Mean nearest-neighbour distance, net spin moment per atom and density of crystals of four elements

The table lists the mean nearest-neighbour distance, net spin moment per atom and density of 12 crystals of four elements, calculated with r2SCAN+rVV10 in VASP. The mean atomic mass column follows directly from each formula and was not calculated.

\begin{tabular}{lrrrrr}
\hline
crystal & structure & mean nearest-neighbour distance (Å) & net moment per atom (μB) & density (g/cm³) & mean atomic mass (u) \\
\hline
Sr2NiMoO6 & Fm-3m & 2.0912 & 0.20 & 5.87 & 42.59 \\
AgMoP2Se6 & C2 & 2.3110 & 0.30 & 5.15 & 73.96 \\
Cr2SI2O & Pmm2 & 2.3666 & 1.00 & 4.84 & 67.64 \\
CaMn2AsP & P3m1 & 2.5571 & 0.00 & 4.18 & 51.17 \\
ZnCdCuO3 & P4mm & 2.0274 & 0.02 & 6.37 & 48.22 \\
CrAgP2Se6 & C2 & 2.3024 & 0.30 & 4.96 & 69.56 \\
Sr2HfRuO6 & P4/mmm & 2.1564 & 0.20 & 7.08 & 55.08 \\
Ni2P2Se3S3 & R3 & 2.1825 & 0.00 & 4.27 & 51.24 \\
Li3VNi3O8 & R-3m & 1.9396 & 0.27 & 4.63 & 25.06 \\
CeRuPO & P4/nmm & 2.3252 & 0.17 & 7.50 & 72.04 \\
Sr2NbFeO6 & P4/mmm & 2.1047 & 0.47 & 5.55 & 42.00 \\
Cr2SBr2O & Pmm2 & 2.2841 & 1.00 & 4.27 & 51.98 \\
\hline
\end{tabular}

The data show no evident relation between the mean atomic mass and the net spin moment per atom. Compare Ni2P2Se3S3 and Cr2SBr2O: close in mean atomic mass (51.24 u, 51.98 u), they are well apart in net spin moment per atom (0.00 μB, 1.00 μB).